**Crystals of space group P-3m1 that contain silver: volume per atom and bulk modulus**

The table below lists the volume per atom and bulk modulus of 15 crystals of space group P-3m1 that contain silver, all calculated with PBEsol in VASP.

| crystal | volume per atom (Å³) | bulk modulus (GPa) |
|---|---|---|
| Na2AgI3 | 30.611 | 23.6 |
| Y3InAg2 | 23.831 | 70.9 |
| BaAg2S2 | 23.030 | 62.2 |
| AgAuSn2 | 22.529 | 79.9 |
| CuAgSn2 | 20.333 | 81.9 |
| In2CuAg | 20.147 | 76.5 |
| NiAgSn2 | 19.313 | 96.7 |
| Sc3Ag2Ir | 18.142 | 117.8 |
| CdAg2Au | 17.406 | 117.9 |
| CrAgS2 | 16.424 | 98.8 |
| AlAg | 16.311 | 101.1 |
| Li2MgAg3 | 16.033 | 57.2 |
| GaAg2BiO4 | 14.582 | 109.7 |
| AlCu2Ag | 13.734 | 129.8 |
| GaInAg2O4 | 13.261 | 135.4 |

The bulk modulus ranges from 23.6 GPa for Na2AgI3 up to 135.4 GPa for GaInAg2O4. There is a tendency, rather than a strict rule, for a larger volume per atom to accompany a lower bulk modulus. Compare CuAgSn2 with Li2MgAg3. The volume per atom is 20.333 Å³ for CuAgSn2 and 16.033 Å³ for Li2MgAg3, so CuAgSn2 has the larger volume per atom, but its bulk modulus is higher: 81.9 GPa against 57.2 GPa.